# Calculated values of band gaps across crystals that contain scandium

We compute the band gaps of 12 crystals that contain scandium with LDA, using GPAW with local orbitals, and collect the results in the table below. A preceding relaxation with rev-vdW-DF2 provides the crystal structures used here. We derive the mean atomic mass from each formula, independently of the calculations.

\begin{tabular}{lrrr}
\hline
crystal & structure & mean atomic mass (u) & band gap (eV) \\
\hline
Sc2Ge2Te5 & P-3m1 & 97.02 & 0.69 \\
ScBN2 & P-6m2 & 20.95 & 0.00 \\
Sc2Ge2S5 & P-3m1 & 43.94 & 0.90 \\
ScGe2SbS5 & P3m1 & 52.48 & 0.75 \\
ScGe2SbSe5 & P3m1 & 78.54 & 0.59 \\
Sc2Ge2O5 & P-3m1 & 35.02 & 1.00 \\
ScGaGe2Se5 & P3m1 & 72.75 & 0.00 \\
ScGe2BiO5 & P3m1 & 53.24 & 0.00 \\
ScGe2SbTe5 & P3m1 & 105.55 & 0.42 \\
ScGe2AsO5 & P3m1 & 38.35 & 0.00 \\
ScGe2SbO5 & P3m1 & 43.55 & 0.00 \\
ScGe2BiS5 & P3m1 & 62.17 & 0.81 \\
\hline
\end{tabular}

In this set, the band gap does not follow the mean atomic mass in any evident way. For the 3 entries that contain sulfur, the average band gap comes to 0.82 eV, while the remaining entries average 0.30 eV.